This table covers 12 crystals that contain sulfur. For each it gives effective electron mass, mean nearest-neighbour distance and density, as calculated with r2SCAN using GPAW.

| crystal | structure | electron mass (mₑ) | mean nearest-neighbour distance (Å) | density (g/cm³) |
|---|---|---|---|---|
| GaAuS2 | I-42d | 0.075 | 2.359 | 6.409 |
| Ag3SI | R3 | 0.194 | 2.644 | 6.764 |
| AlGaAg2S4 | I-4 | 0.214 | 2.341 | 4.257 |
| Cu2S | Pn-3m | 0.230 | 2.126 | 4.466 |
| Ge2TeS | Cm | 0.234 | 2.585 | 5.154 |
| Al2HgS4 | I-4 | 0.276 | 2.306 | 3.970 |
| Li4Se3S | P3m1 | 0.354 | 2.528 | 3.273 |
| BeS | wurtzite | 0.416 | 2.113 | 2.341 |
| Ge2SnS5O | P1 | 0.459 | 2.099 | 3.453 |
| Mn2SeSO8 | Amm2 | 0.535 | 1.655 | 3.799 |
| CaAl2S4 | I-4 | 0.925 | 2.335 | 2.277 |
| Na3BSe2S | Cc | 1.394 | 2.310 | 2.830 |

The effective electron mass is largest for Na3BSe2S (1.394 mₑ) and smallest for GaAuS2 (0.075 mₑ). A larger effective electron mass goes with a lower density in most cases here. Not every pair fits. For Ge2TeS the effective electron mass is 0.234 mₑ, for AlGaAg2S4 it is 0.214 mₑ, so Ge2TeS has the larger effective electron mass. Its density, 5.154 g/cm³, is still higher than that of AlGaAg2S4, 4.257 g/cm³.

Some of these crystals exist only on paper. Calculations of this kind do not show which ones can be made.